This table holds calculated net spin moment per atom, work function and surface energy for 8 films that contain ruthenium. The method was PBEsol, and the program was GPAW.

```
crystal        crystal structure   film  net moment per atom (μB)  work function (eV)  surface energy (J/m²)
CoRuSiGe(001)               P2_1  9.4 Å                     0.211                4.71                    2.1
FeRu(001)                  Fd-3m  7.3 Å                     0.970                4.80                    3.0
CoRuSi2(100)                P2_1  9.1 Å                     0.000                4.48                    2.7
CoNiRu(11-20)               P3m1  5.1 Å                     0.721                4.58                    2.8
TiTaCoRu(110)               P4mm  6.4 Å                     0.073                4.56                    2.4
Co2Ru(100)                  C2/m  9.0 Å                     0.943                4.62                    3.0
Fe2NiRu(110)              P4/mmm  4.2 Å                     1.430                4.86                    2.4
AlCoNiRu(110)              F-43m  8.1 Å                     0.547                4.75                    2.3
```

Crystals with a larger net spin moment per atom mostly have a larger work function as well. CoNiRu(11-20) and CoRuSiGe(001) go against this tendency. The net spin moment per atom of CoNiRu(11-20) is 0.721 μB and that of CoRuSiGe(001) is 0.211 μB, but the work function of CoNiRu(11-20), 4.58 eV, is smaller than that of CoRuSiGe(001), 4.71 eV. Fe2NiRu(110) has the largest work function in the table, 4.86 eV. The smallest belongs to CoRuSi2(100), with 4.48 eV.